# Computed lattice parameters a of crystals of the NiAs type

Below you will find lattice parameters a of 20 crystals of the NiAs type. The numbers come from MACE-MPA-0 calculations run in MACE. Unlike the other columns, mean atomic mass follows from the chemical formula alone.

```
crystal	mean atomic mass (u)	a (Å)
PbTe	167.40	4.59
WSb	152.80	4.32
NbPt	143.99	4.06
LaTe	133.25	4.38
SnSe	98.84	4.20
FeTe	91.72	4.13
CrTe	89.80	4.11
NiSn	88.70	3.99
MnSb	88.35	4.01
NbSe	85.94	3.37
ZnSe	72.18	3.78
NiSe	68.83	3.70
FeSe	67.41	3.81
NbP	61.94	3.33
CoNi	58.81	2.49
GaP	50.35	3.58
BeSe	43.99	3.49
CrP	41.48	3.14
ScN	29.48	3.12
SiC	20.05	2.92
```

Of all the crystals listed, PbTe has the largest lattice parameter a (4.59 Å) and CoNi the smallest (2.49 Å). In most cases a higher mean atomic mass goes along with a larger lattice parameter a. Compare NbSe with FeSe: NbSe has the higher mean atomic mass, 85.94 u against 67.41 u, and still its lattice parameter a is smaller, 3.37 Å against 3.81 Å. The same kind of exception shows up for CoNi and CrP. Although CoNi has the higher mean atomic mass of the two (58.81 u vs. 41.48 u), its lattice parameter a of 2.49 Å is smaller than the 3.14 Å of CrP. For lattice parameter a, the mean is 4.30 Å across the 4 crystals that contain tellurium and 3.58 Å across the others.